Computed work function and mean nearest-neighbour distance across films that contain oxygen

Below you'll find work function and mean nearest-neighbour distance of 16 films that contain oxygen, as calculated with PBEsol in VASP.

```
crystal,crystal structure,film,work function (eV),mean nearest-neighbour distance (Å)
TiIrO4(100),Cmmm,9.6 Å,5.99,1.93
HfSnO4(010),Cmmm,3.4 Å,5.94,2.04
IrRuO4(100),P-42_1m,4.5 Å,5.84,1.91
SrCuPbO4(001),–,"12 Å, Pb at the surface",4.96,2.07
Mo2SeO3(100),–,"9 Å, Se at the surface",4.94,2.02
CoPdO2(11-20),R-3m,7.0 Å,4.68,1.88
NbWO4(010),Cmmm,10.6 Å,4.66,1.96
TaWO4(010),Cmmm,10.6 Å,4.64,1.97
RuO2(001),rutile,4.6 Å,4.46,1.86
LiCoO2(11-20),R-3m,8.4 Å,4.37,1.90
Na2LiSbO4(11-20),P-6m2,7.2 Å,4.35,1.98
Ti2CO(10-10),R-3m,5.2 Å,4.07,1.95
NaCo2AgO4(010),C2/m,4.3 Å,3.98,1.93
Fe2CoO3(001),I4/mmm,19.0 Å,3.97,2.08
Si5Se2O8(100),–,"10 Å, Se at the surface",3.70,1.85
Mg2ZnHgO4(110),–,"8 Å, Hg at the surface",3.51,2.09
```

For these crystals, knowing the work function tells you little about the mean nearest-neighbour distance. Of all entries, TiIrO4(100) shows the largest work function, 5.99 eV, and Mg2ZnHgO4(110) the smallest, 3.51 eV.